What follows is a table of density and band gap for 17 crystals that contain aluminium, computed with CP2K at the PBE+D3 level. Unlike the other columns, the mean atomic mass is not calculated in these runs. It is derived from the formula alone.

| crystal | mean atomic mass (u) | density (g/cm³) | band gap (eV) |
|---|---|---|---|
| AlGaIn2N4 (I-4) | 47.80 | 6.0 | 0.9 |
| AlGa2InBiSbAs2 (Pm) | 95.23 | 5.5 | 0.0 |
| AlIn5Sb4AsN (Pm) | 98.09 | 5.5 | 0.0 |
| AlInAsN (Pmm2) | 57.68 | 5.2 | 0.0 |
| AlIn3SbAs3 (P3m1) | 89.75 | 5.1 | 0.0 |
| AlGa4As5 (R3m) | 68.05 | 4.9 | 0.4 |
| GaAlSb2 (R3m) | 85.06 | 4.7 | 0.2 |
| Al3Ga3Sb4As2 (Pm) | 77.25 | 4.6 | 0.0 |
| AlGaSbAs (P3m1) | 73.35 | 4.6 | 0.0 |
| Al3InSb2AsP (Cm) | 68.15 | 4.2 | 0.8 |
| AlGaSbP (P3m1) | 62.36 | 4.1 | 0.0 |
| AlN (rock salt) | 20.49 | 4.1 | 4.5 |
| Al4Sb3P (R3m) | 63.02 | 3.8 | 0.3 |
| Al2SiO5 (P-1) | 20.26 | 3.6 | 5.6 |
| Al3GaAs2P2 (R3m) | 45.31 | 3.4 | 1.3 |
| Al4As3P (Cm) | 45.46 | 3.4 | 1.4 |
| Al4SbAsP2 (Pmm2) | 45.82 | 3.3 | 0.6 |

Taken together, the 10 crystals in the table that contain antimony reach a mean band gap of 0.2 eV, while the others average 2.0 eV. Looking at the mean atomic mass and the band gap side by side, one tends to fall as the other rises: a higher mean atomic mass mostly comes with a smaller band gap. One departure from this trend is GaAlSb2: its mean atomic mass of 85.06 u is higher than that of AlInAsN (57.68 u), yet its band gap, 0.2 eV, is larger than the 0.0 eV of AlInAsN.